Values of surface energy and mean nearest-neighbour distance for a set of films with (11-20) faces

We look at 9 films with (11-20) faces in this table. The columns hold the surface energy and mean nearest-neighbour distance. Every value was calculated with MACE using MACE-MPA-0.

```
crystal          crystal structure    film  surface energy (J/m²)  mean nearest-neighbour distance (Å)
AlN(11-20)                wurtzite   6.3 Å                   2.11                                 1.84
HfTiCN(11-20)                  R3m   6.3 Å                   2.90                                 2.04
HfMoCN(11-20)                 P3m1   5.9 Å                   2.04                                 2.06
YZnPO(11-20)                  R-3m   3.8 Å                   0.87                                 2.26
CoPd(11-20)                WC type   4.0 Å                   1.74                                 2.44
CaSiGe(11-20)                  R3m   5.9 Å                   0.85                                 2.60
CaAl2Si2(11-20)              P-3m1   4.2 Å                   0.92                                 2.60
HgZnTe2(11-20)                 R3m   4.4 Å                   0.10                                 2.67
LaCuAg(11-20)                P-6m2  11.5 Å                   0.85                                 2.82
```

- The surface energy and the mean nearest-neighbour distance tend to move in opposite directions in this table. A crystal with a higher surface energy will most often have a smaller mean nearest-neighbour distance. A few may break the pattern.
- Not every pair follows the trend. For HfTiCN(11-20) the surface energy is 2.90 J/m² and the mean nearest-neighbour distance is 2.04 Å. For AlN(11-20) they are 2.11 J/m² and 1.84 Å. So HfTiCN(11-20) has the higher surface energy, but its mean nearest-neighbour distance is larger.
- Which crystal has the largest mean nearest-neighbour distance? It is LaCuAg(11-20), at 2.82 Å. The smallest belongs to AlN(11-20), at 1.84 Å.